**Silicon vacancies: maximum shift of a host atom, defect formation energy and outward shift of the neighbours**

I ran PBE calculations in VASP 6.6.1 for 19 silicon vacancies. The table gives their maximum shift of a host atom, defect formation energy and outward shift of the neighbours.

<table>
<tr><th>crystal</th><th>crystal structure</th><th>defect</th><th>max. shift of a host atom (Å)</th><th>defect formation energy (eV)</th><th>mean outward shift of neighbours (Å)</th></tr>
<tr><td>Si3GeO8</td><td>Cmmm</td><td>Si vacancy (site 1 of 2), cell of 23 atoms</td><td>0.173</td><td>13.44</td><td>0.125</td></tr>
<tr><td>Si4SnC5</td><td>P3m1</td><td>Si vacancy (site 2 of 4), cell of 29 atoms</td><td>0.400</td><td>7.03</td><td>0.347</td></tr>
<tr><td>SiSnC2</td><td>P3m1</td><td>Si vacancy (site 1 of 2), cell of 31 atoms</td><td>0.423</td><td>6.43</td><td>0.290</td></tr>
<tr><td>V6PtSi</td><td>Pm-3</td><td>Si vacancy, cell of 31 atoms</td><td>0.065</td><td>4.21</td><td>0.047</td></tr>
<tr><td>SiC</td><td>P3m1</td><td>Si vacancy (site 1 of 3), cell of 23 atoms</td><td>0.283</td><td>4.13</td><td>0.266</td></tr>
<tr><td>Hf5Si3</td><td>P6_3/mcm</td><td>Si vacancy, cell of 31 atoms</td><td>0.104</td><td>3.90</td><td>0.000</td></tr>
<tr><td>Si</td><td>diamond</td><td>Si vacancy, cell of 53 atoms</td><td>0.115</td><td>3.35</td><td>-0.115</td></tr>
<tr><td>Si9Sn</td><td>R3m</td><td>Si vacancy (site 6 of 9), cell of 29 atoms</td><td>0.454</td><td>3.23</td><td>-0.216</td></tr>
<tr><td>NbW2Si6</td><td>C2/m</td><td>Si vacancy (next to 5 Si and 5 W), cell of 26 atoms</td><td>0.123</td><td>2.84</td><td>-0.022</td></tr>
<tr><td>TaW2MoSi8</td><td>P2/m</td><td>Si vacancy (next to 1 Mo, 5 Si, 2 Ta and 2 W), cell of 23 atoms</td><td>0.093</td><td>2.81</td><td>0.004</td></tr>
<tr><td>W3MoSi7Ge</td><td>Amm2</td><td>Si vacancy (next to 1 Mo, 5 Si and 4 W), cell of 23 atoms</td><td>0.140</td><td>2.68</td><td>-0.028</td></tr>
<tr><td>SiGe</td><td>Pmc2_1</td><td>Si vacancy (next to 2 Ge and 2 Si), cell of 23 atoms</td><td>1.800</td><td>2.36</td><td>-0.501</td></tr>
<tr><td>ZrTaNb2Si8</td><td>C222</td><td>Si vacancy (next to 3 Nb, 9 Si and 2 Zr), cell of 35 atoms</td><td>0.164</td><td>1.83</td><td>-0.031</td></tr>
<tr><td>PdPt2IrSi4</td><td>Pm</td><td>Si vacancy (site 1 of 4), cell of 31 atoms</td><td>0.112</td><td>1.52</td><td>0.007</td></tr>
<tr><td>WSi2</td><td>P6_222</td><td>Si vacancy, cell of 26 atoms</td><td>0.191</td><td>0.63</td><td>-0.041</td></tr>
<tr><td>ZrTiPt2Si4</td><td>Pm</td><td>Si vacancy (site 1 of 4), cell of 31 atoms</td><td>0.308</td><td>0.34</td><td>-0.045</td></tr>
<tr><td>SrSi2</td><td>I4_1/amd</td><td>Si vacancy, cell of 29 atoms</td><td>0.125</td><td>0.05</td><td>0.066</td></tr>
<tr><td>TiNbSi4</td><td>Amm2</td><td>Si vacancy (site 2 of 4), cell of 29 atoms</td><td>0.275</td><td>-0.19</td><td>-0.062</td></tr>
<tr><td>HfTiTa2Si8</td><td>Pm</td><td>Si vacancy (site 5 of 8), cell of 23 atoms</td><td>0.397</td><td>-0.26</td><td>-0.079</td></tr>
</table>

In this set, the outward shift of the neighbours doesn't follow the maximum shift of a host atom in any clear direction. The maximum shift of a host atom ranges from 0.065 Å for the Si vacancy in V6PtSi to 1.800 Å for the Si vacancy in SiGe.